The following table covers 10 crystals that contain chlorine. Their band gaps are not measured values but results of r2SCAN+rVV10 calculations that I carried out with VASP. The structures used here had previously been relaxed with PBE+D3(BJ). The mean atomic mass in the table is not a result of the calculations but follows from the chemical formula.

| crystal | mean atomic mass (u) | band gap (eV) |
|---|---|---|
| SnCl4 (P2/c) | 52.1 | 2.724 |
| Hg2AsCl (R3m) | 127.9 | 0.000 |
| Bi4AsTe4Cl (C2/m) | 145.7 | 0.000 |
| TaInCl8 (P2) | 57.9 | 2.915 |
| NaAuICl (Pmm2) | 95.6 | 1.095 |
| VSbI4Cl4 (Pmmm) | 82.2 | 0.000 |
| TaSbAs2Cl2 (P3m1) | 87.2 | 0.000 |
| AlCl3 (C2/m) | 33.3 | 5.782 |
| AlCuCl4 (Cmmm) | 38.7 | 1.681 |
| TiCl4 (P2/c) | 37.9 | 2.688 |

Where one crystal has a higher mean atomic mass than another, its band gap is in most cases smaller. Compared with AlCuCl4, TaInCl8 has a higher mean atomic mass, 57.9 u against 38.7 u. Its band gap, however, is larger: 2.915 eV for TaInCl8 and 1.681 eV for AlCuCl4.